## Films with (100) faces compared by mean nearest-neighbour distance and surface energy

Here are 18 films with (100) faces. Their mean nearest-neighbour distance and surface energy were calculated with PET-OMat-S in UPET.

| crystal | crystal structure | film | mean nearest-neighbour distance (Å) | surface energy (J/m²) |
|---|---|---|---|---|
| MoSiGe(100) | Pmn2_1 | 6.8 Å | 2.5166 | 1.857 |
| FeNi4Pd2(100) | C2/m | 12.7 Å | 2.4935 | 2.016 |
| Ga3In2As4P(100) | I-4m2 | 4.1 Å | 2.4645 | 0.424 |
| PdPtSi2(100) | Pmn2_1 | 7.1 Å | 2.3967 | 1.311 |
| SiGeO4(100) | P2_1 | 13.2 Å | 1.6307 | 1.489 |
| ZrTi5N6(100) | C2/m | 19.5 Å | 2.1033 | 1.364 |
| MnPBr(100) | Pca2_1 | 8.8 Å | 2.2937 | −0.126 |
| Ga2InSb2P(100) | I-4m2 | 8.5 Å | 2.5746 | 0.387 |
| Co3Ag(100) | Pmmn | 4.1 Å | 2.4146 | 1.453 |
| Rb2SnO2(100) | P2_12_12_1 | 5.9 Å | 2.3604 | 0.060 |
| ZrAg(100) | P4/nmm | 8.6 Å | 2.9192 | 1.541 |
| YScAlN3(100) | C2/m | 9.6 Å | 2.0216 | 1.823 |
| LaNi2Ge2(100) | I4/mmm | 4.2 Å | 2.4249 | 1.099 |
| Si2C(100) | Imm2 | 8.0 Å | 1.9408 | 1.618 |
| SrCaTi2O6(100) | I-42m | 8.1 Å | 2.0024 | 0.866 |
| Ni2SiGe(100) | Pmn2_1 | 5.0 Å | 2.2868 | 1.475 |
| Fe2CoNi(100) | I-4m2 | 7.0 Å | 2.4537 | 2.442 |
| BaFe2P2(100) | I4/mmm | 7.6 Å | 2.4106 | 1.294 |

Fe2CoNi(100) has the highest surface energy (2.442 J/m²), MnPBr(100) the lowest (−0.126 J/m²). There is no clear relation between the mean nearest-neighbour distance and the surface energy in this table.

With almost equal mean nearest-neighbour distance (2.2937 Å and 2.2868 Å), MnPBr(100) and Ni2SiGe(100) still differ clearly in surface energy (−0.126 J/m² and 1.475 J/m²). Split the table: the 4 crystals that contain phosphorus average 0.495 J/m² in surface energy, the others 1.458 J/m².